# Crystals of two elements: density and mean nearest-neighbour distance

Below are the density and mean nearest-neighbour distance of 13 crystals of two elements. They come from PBE calculations in GPAW 26.7.0. The column for mean atomic mass is derived from the formula rather than calculated.

| crystal | structure | mean atomic mass (u) | density (g/cm³) | mean nearest-neighbour distance (Å) |
|---|---|---|---|---|
| TiAl3 | Imm2 | 32.2 | 3.29 | 2.806 |
| FeS | NiAs type | 44.0 | 5.91 | 2.314 |
| SiGe3 | R3m | 61.5 | 4.44 | 2.446 |
| Ti3Sn | Cu3Au type | 65.6 | 6.04 | 2.944 |
| Nb5Si3 | P6_3/mcm | 68.6 | 6.98 | 2.613 |
| YNi | Pnma | 73.8 | 6.06 | 2.697 |
| Ge2Sn | Imma | 88.0 | 5.25 | 2.566 |
| Ge5Sn3 | R3 | 89.9 | 5.89 | 2.601 |
| Zr2Ag | Cmcm | 96.8 | 7.69 | 3.030 |
| Pt2B | P6_3/mmc | 133.7 | 17.07 | 2.198 |
| ZnBi | Pbca | 137.2 | 8.19 | 2.741 |
| Cd3Bi2 | Pn-3m | 151.0 | 7.22 | 3.043 |
| LuPt3 | Cu3Au type | 190.1 | 18.49 | 2.890 |

The highest density in the table belongs to LuPt3 (18.49 g/cm³). The lowest density belongs to TiAl3 (3.29 g/cm³). A trend links the two properties. When the density is higher, the mean atomic mass is usually higher as well.

Compare Ti3Sn with Ge2Sn. The density of Ti3Sn is higher, at 6.04 g/cm³ against 5.25 g/cm³. But its mean atomic mass is lower, at 65.6 u against 88.0 u. Although the atoms of Ge2Sn are heavier on average, Ge2Sn has the lower density. Its atoms occupy more space, 27.8 Å³ against 18.0 Å³ for Ti3Sn. This fully explains the difference. Another exception involves Nb5Si3 and Ge5Sn3. Nb5Si3 has the higher density, with 6.98 g/cm³ compared with 5.89 g/cm³ for Ge5Sn3. Even so, its mean atomic mass of 68.6 u is lower than the 89.9 u of Ge5Sn3. The volume per atom of Ge5Sn3 is 25.4 Å³, compared with 16.3 Å³ for Nb5Si3. This outweighs the heavier atoms of Ge5Sn3, so Ge5Sn3 is the less dense of the two.